The table lists 10 crystals that contain selenium together with their density and mean nearest-neighbour distance, calculated with MACE-MPA-0+D3(BJ) in MACE. The mean atomic mass is determined by the formula alone and requires no calculation.

| crystal | density (g/cm³) | mean atomic mass (u) | mean nearest-neighbour distance (Å) |
|---|---|---|---|
| ZnCd2Se3 (I-4m2) | 5.46 | 87.9 | 2.563 |
| Na2TiZnSe3S (Cm) | 3.75 | 53.5 | 2.480 |
| Ga3InTeSe3 (P3m1) | 5.29 | 86.1 | 2.536 |
| AlGa4In3Se8 (P3m1) | 5.00 | 80.1 | 2.532 |
| CuBiSeO (P4/nmm) | 8.94 | 91.9 | 2.415 |
| Bi2Se3 (Pnma) | 7.79 | 131.0 | 2.813 |
| Hg2TeSe (P-4m2) | 7.76 | 151.9 | 2.736 |
| ScSbTeSe2 (R3m) | 5.72 | 90.5 | 2.795 |
| Sb2TeSe2 (R3m) | 6.29 | 105.8 | 2.905 |
| YCuSeO (P4/nmm) | 6.37 | 61.9 | 2.367 |

A larger mean nearest-neighbour distance goes, as a rule, with a higher mean atomic mass. A counterexample is provided by Ga3InTeSe3 and CuBiSeO. The mean nearest-neighbour distance is 2.536 Å for Ga3InTeSe3 and 2.415 Å for CuBiSeO, so that of Ga3InTeSe3 is larger. The mean atomic mass is 86.1 u for Ga3InTeSe3 and 91.9 u for CuBiSeO, so that of Ga3InTeSe3 is lower. Although the mean nearest-neighbour distance of Bi2Se3 (2.813 Å) is close to that of ScSbTeSe2 (2.795 Å), their mean atomic mass differs markedly: 131.0 u against 90.5 u.